Below are the ionisation energy, band gap and electron affinity of 6 films that contain silicon, all calculated in VASP at the BLYP level. The geometries come from an earlier relaxation with PBE.

| crystal | crystal structure | film | ionisation energy (eV) | band gap (eV) | electron affinity (eV) |
|---|---|---|---|---|---|
| SiC(10-10) | P6_3mc | 8.0 Å, H-capped | 4.9 | 3.03 | 1.84 |
| SiGe(010) | Cm | 7.9 Å, H-capped | 4.5 | 1.33 | 3.14 |
| SiGe5(11-20) | P3m1 | 8.1 Å, H-capped | 4.4 | 1.02 | 3.34 |
| Si2Ge(001) | C2/c | 12.9 Å, H-capped | 4.3 | 0.85 | 3.49 |
| SiO2(100) | P4_12_12 | 12.7 Å | 6.8 | 2.34 | 4.45 |
| Si2C(100) | Imm2 | 9.7 Å | 5.1 | 0.60 | 4.53 |

Of all entries, SiC(10-10) has the largest band gap, at 3.03 eV, while Si2C(100) has the smallest, at 0.60 eV. Crystals with a larger electron affinity mostly have a smaller band gap.

The trend fails for SiO2(100) against SiGe5(11-20). With the larger electron affinity (4.45 eV against 3.34 eV), SiO2(100) has the larger band gap (2.34 eV against 1.02 eV). The 3 crystals that contain germanium have a mean band gap of 1.07 eV, the others one of 1.99 eV.